Calculated values of the band gaps are reported for 11 crystals of space group I-4m2 that contain arsenic. FLEUR MaX-R8.1 was used throughout, with PBEsol as the method. The structures used here were obtained from a preceding relaxation with r2SCAN. Unlike the other columns, the mean atomic mass is determined by the composition alone and was not calculated.

```
crystal    mean atomic mass (u)  band gap (eV)
Al3AsP2                      36            1.4
Al3As2P                      44            1.3
Ga3AsP2                      58            1.2
Al3SbAs2                     59            1.1
B3AsP2                       28            1.0
AlIn2As3                     80            0.2
Al3As2N                      41            0.2
In3AsP2                      80            0.2
SrMnAuAs2                    98            0.0
AlSb2As3                     83            0.0
SrMnCuAs2                    71            0.0
```

Crystals with a higher mean atomic mass tend to have a smaller band gap. A deviation is observed for Al3As2P compared with B3AsP2. Its mean atomic mass is higher (44 u against 28 u), but its band gap (1.3 eV) is larger than that of B3AsP2 (1.0 eV). Band gaps calculated with PBEsol are usually smaller than measured ones.